Listed below are 6 crystals of three elements together with their formation energy, density and effective hole mass. These values were obtained from calculations with PBE performed in VASP.

```
crystal           formation energy (eV/atom)  density (g/cm³)  hole mass (mₑ)
Li7AgO4 (P-43m)                        −1.53             3.19             1.9
AlIn5P6 (Pm)                           −0.29             4.29             0.2
Be4CdSe5 (I-4m2)                       −0.71             4.63             0.4
Al5InN6 (C2/m)                         −0.86             4.98             1.1
GeSn3O8 (Pmmm)                         −1.59             6.46             1.6
LaLuO3 (Pnma)                          −3.58             8.18             1.0
```

The formation energy and the density tended to move in opposite directions: where the formation energy was higher, the density was usually lower. This did not hold for Be4CdSe5 and Li7AgO4. The formation energy of Be4CdSe5, −0.71 eV/atom, exceeded that of Li7AgO4, −1.53 eV/atom, but the density of Be4CdSe5 was higher, at 4.63 g/cm³ against 3.19 g/cm³. The formation energy ranged from −3.58 eV/atom for LaLuO3 to −0.29 eV/atom for AlIn5P6.